**Computed distance to the site's neighbours and change in volume per atom of aluminium-doped crystals**

This table gives calculated values of the distance to the site's neighbours and change in volume per atom for 16 aluminium-doped crystals. All values come from PBEsol calculations run in the unnamed code.

| crystal | crystal structure | defect | mean distance to neighbours (Å) | change in volume (%) |
|---|---|---|---|---|
| NiCuO4 | Imma | Al-doped, cell of 24 atoms | 1.896 | −0.57 |
| Ge3Sn5 | P-43m | Al-doped, cell of 32 atoms | 2.667 | −0.01 |
| Pt4Si3Ge | Pm | Al-doped, cell of 32 atoms | 2.657 | 0.18 |
| W2B | I4/mcm | Al-doped, cell of 24 atoms | 2.456 | 2.93 |
| CdP2 | Pna2_1 | Al-doped, cell of 24 atoms | 2.416 | −1.54 |
| GaIn4Sb3As2 | Cm | Al-doped, cell of 30 atoms | 2.620 | −1.22 |
| ZnGeSb2 | I-42d | Al-doped, cell of 32 atoms | 2.681 | 1.22 |
| Mg2ZnO3 | P2/m | Al-doped, cell of 48 atoms | 1.968 | 0.72 |
| SiGe3 | Pmm2 | Al-doped, −3% biaxial strain in the (100) plane, cell of 64 atoms | 2.404 | −0.11 |
| CdTe | P3_121 | Al-doped, cell of 24 atoms | 2.713 | −0.29 |
| MgHg4Te5 | I-4m2 | Al-doped, cell of 30 atoms | 2.654 | −0.23 |
| MgGa3Ni4 | R-3m | Al-doped, cell of 32 atoms | 2.464 | −0.12 |
| Zn3Pt3Ge2 | Pm | Al-doped, cell of 32 atoms | 2.576 | 0.27 |
| GaInAs2 | P3m1 | Al-doped, cell of 36 atoms | 2.498 | 0.05 |
| InP | rock salt | Al-doped, cell of 32 atoms | 2.572 | −1.23 |
| Sr2TiMoO6 | I4/m | Al-doped, cell of 40 atoms | 1.915 | −1.28 |

Of all crystals in the table, Al-doped CdTe has the largest distance to the site's neighbours (2.713 Å), and Al-doped NiCuO4 has the smallest distance to the site's neighbours (1.896 Å). For these crystals, knowing the distance to the site's neighbours tells you little about the change in volume per atom. Al-doped W2B (distance to the site's neighbours 2.456 Å, change in volume per atom 2.93 %) and Al-doped MgGa3Ni4 (distance to the site's neighbours 2.464 Å, change in volume per atom −0.12 %) show that two crystals with nearly equal distance to the site's neighbours can differ clearly in change in volume per atom. On average, the distance to the site's neighbours is 1.926 Å for the 3 crystals that contain oxygen. For the remaining crystals it is 2.568 Å.